### Crystals of space group Aem2: band gap and formation energy

This table covers 14 crystals of space group Aem2. Their band gap and formation energy were calculated with PBE using GPAW 26.7.0. Mean atomic masses in the table come directly from the formulas, not from the calculations.

| crystal | band gap (eV) | formation energy (eV/atom) | mean atomic mass (u) |
|---|---|---|---|
| Cu2ZnSnSe4 | 0.0 | -0.34 | 78.38 |
| InCuO | 0.0 | -0.41 | 64.79 |
| In2CdSe4 | 0.7 | -0.58 | 93.99 |
| Mg2ZnHgTe3Se | 0.9 | -0.65 | 97.04 |
| In2CuAgSe4 | 0.0 | -0.40 | 89.62 |
| GaCuSeS | 0.0 | -0.50 | 61.08 |
| ZnGa2S4 | 1.8 | -0.73 | 47.58 |
| AlGa | 0.0 | 0.08 | 48.35 |
| MgZnCd2Te4 | 1.1 | -0.56 | 103.11 |
| Li3PSeS3 | 2.4 | -0.89 | 28.37 |
| AlGaAg2S4 | 0.4 | -0.58 | 55.09 |
| ScAl2InN4 | 2.2 | -0.99 | 33.72 |
| MgCdHg2Te3S | 0.2 | -0.45 | 119.09 |
| GaAuGeTe4 | 0.0 | -0.13 | 121.39 |

Between ScAl2InN4, at -0.99 eV/atom, and AlGa, at 0.08 eV/atom, lie all other formation energies of the table. Crystals with a higher formation energy tend to have a smaller band gap. Compared with In2CdSe4, MgZnCd2Te4 has a higher formation energy, -0.56 eV/atom against -0.58 eV/atom. Even so, its band gap of 1.1 eV is larger than that of In2CdSe4, 0.7 eV.